In this experiment 9 crystals of space group Fm-3m that contain oxygen were calculated with WC in Quantum ESPRESSO, and their band gaps are set out below. Before these calculations, all structures were relaxed with PBEsol. The mean atomic mass is fixed by the composition and is not an outcome of the calculations.

| crystal | band gap (eV) | mean atomic mass (u) |
|---|---|---|
| Sr2FeTeO6 | 0.00 | 45.5 |
| FePb2TeO6 | 0.00 | 69.4 |
| Sr2ZrTiO6 | 2.45 | 41.0 |
| Ba2LiReO6 | 1.88 | 56.4 |
| BaSrTi2O6 | 1.82 | 41.7 |
| Ba2HfTiO6 | 2.48 | 59.7 |
| BaCaTi2O6 | 1.83 | 36.9 |
| BaTi2PbO6 | 1.86 | 53.6 |
| Ba2ZrTiO6 | 2.38 | 51.0 |

As far as this table goes, the band gap does not follow the mean atomic mass in any clear way. The 6 crystals that contain titanium have a mean band gap of 2.14 eV, the remainder one of 0.63 eV.